Worked example with hydrogen interstitials and their defect formation energy and maximum shift of a host atom

In this example we computed the defect formation energy and maximum shift of a host atom of 20 hydrogen interstitials. Every calculation used PET-MAD-S 1.6 and was run in UPET.

```
crystal    crystal structure                                                                       defect  defect formation energy (eV)  max. shift of a host atom (Å)
ZrNb3C2N2               P3m1                                             H interstitial, cell of 33 atoms                         0.875                          0.027
Mo6SnS8                  R-3                                             H interstitial, cell of 31 atoms                         0.435                          0.502
Rh                       hcp                                             H interstitial, cell of 37 atoms                         0.268                          0.040
Cu3Sn               P6_3/mmc                                             H interstitial, cell of 25 atoms                         0.884                          0.127
WB4                     Immm                                             H interstitial, cell of 41 atoms                         1.569                          0.100
MoN                   P6_3mc                                             H interstitial, cell of 33 atoms                         2.080                          0.141
Pd                  P6_3/mmc                                             H interstitial, cell of 37 atoms                         0.018                          0.032
In4Sb3As               P-43m                                             H interstitial, cell of 33 atoms                         0.837                          0.647
ThAu                    Cmcm    H interstitial, +1.5% biaxial strain in the (001) plane, cell of 25 atoms                        -0.871                          0.136
TiTaSi4                 Amm2                                             H interstitial, cell of 31 atoms                         1.361                          0.176
PdBi               NiAs type                                             H interstitial, cell of 33 atoms                         0.745                          0.191
SrN2                  I4/mmm                                             H interstitial, cell of 25 atoms                         0.619                          0.157
MgZn2            cubic Laves                                             H interstitial, cell of 25 atoms                         0.852                          0.102
Cd6SnO8                Fm-3m                                             H interstitial, cell of 31 atoms                        -0.388                          0.395
AlIr                    R-3m                                             H interstitial, cell of 33 atoms                         0.801                          0.053
Sr2Al7In                C222                                             H interstitial, cell of 31 atoms                         0.452                          0.199
Ni2B                  I4/mcm                                             H interstitial, cell of 25 atoms                         0.535                          0.044
V2C                CdI2 type  H interstitial, +2.25% biaxial strain in the (0001) plane, cell of 28 atoms                        -0.278                          0.049
Nb2W                   P-3m1     H interstitial, +1% biaxial strain in the (0001) plane, cell of 28 atoms                        -0.191                          0.077
ScZn12                I4/mmm                                             H interstitial, cell of 27 atoms                         0.649                          0.230
```

Of all the crystals, the H interstitial in In4Sb3As had the largest maximum shift of a host atom (0.647 Å), while the H interstitial in ZrNb3C2N2 had the smallest (0.027 Å). In this set of crystals, the defect formation energy told us little about the maximum shift of a host atom. We saw no clear pattern between them. With a defect formation energy of 0.837 eV, the H interstitial in In4Sb3As was almost level with the H interstitial in MgZn2 at 0.852 eV. The maximum shift of a host atom, however, was 0.647 Å for the H interstitial in In4Sb3As and 0.102 Å for the H interstitial in MgZn2. Averaged over the 3 crystals that contain tin, the maximum shift of a host atom was 0.341 Å. Averaged over the others, it was 0.141 Å.

The defects we considered were neutral. Their energies referred to atoms exchanged with the pure elements.